Results for crystals of space group Pa-3: volume per atom and density

For 14 crystals of space group Pa-3, the volume per atom and density were calculated with SCAN, using VASP 6.6.1. The results are given in the table below. The mean atomic mass column follows from the chemical formula and does not depend on the calculations.

```
crystal  volume per atom (Å³)  mean atomic mass (u)  density (g/cm³)
RuSe2                    17.6                 86.34              8.2
HgSe2                    25.8                119.51              7.7
CoP2                     13.1                 40.29              5.1
AlHO2                     6.7                 15.00              3.7
OsSe2                    17.4                116.06             11.1
NbO2                     10.7                 41.63              6.5
HgS2                     22.2                 88.24              6.6
NiP2                     13.2                 40.21              5.0
PdTe2                    23.8                120.54              8.4
NiTe2                    21.0                104.63              8.3
SnO2                     11.1                 50.24              7.5
SiO2                      7.3                 20.03              4.6
AlAs                     21.0                 50.95              4.0
PtTe2                    23.6                150.09             10.5
```

The largest volume per atom in the table belongs to HgSe2 (25.8 Å³), and the smallest belongs to AlHO2 (6.7 Å³). The mean atomic mass and the volume per atom mostly move in the same direction. A crystal with a higher mean atomic mass usually also has a larger volume per atom. Comparing OsSe2 with AlAs shows an exception. The mean atomic mass of OsSe2 is higher (116.06 u against 50.95 u), while its volume per atom is smaller (17.4 Å³ against 21.0 Å³).